# Table of band gap, effective electron mass and effective hole mass for crystals of space group P3m1

Listed here are 6 crystals of space group P3m1 with their band gap, effective electron mass and effective hole mass. These are calculated values, obtained with revPBE in SIESTA, not measurements. Before these calculations, the structures had been relaxed with another method, PBE.

\begin{tabular}{lrrr}
\hline
crystal & band gap (eV) & electron mass (mₑ) & hole mass (mₑ) \\
\hline
Si7SnC8 & 0.91 & 0.4 & 0.6 \\
SiC & 1.79 & 0.4 & 0.6 \\
Si7GeC8 & 1.89 & 0.3 & 0.6 \\
MgZn5Se3S3 & 1.80 & 0.2 & 0.4 \\
MgCd5Se3S3 & 1.05 & 0.1 & 0.3 \\
SnC & 0.89 & 0.1 & 0.2 \\
\hline
\end{tabular}

A mean effective electron mass of 0.4 mₑ is found for the 3 crystals that contain silicon, against 0.1 mₑ for all other crystals in the table. Broadly, the effective electron mass follows the effective hole mass: a larger effective hole mass mostly goes with a larger effective electron mass.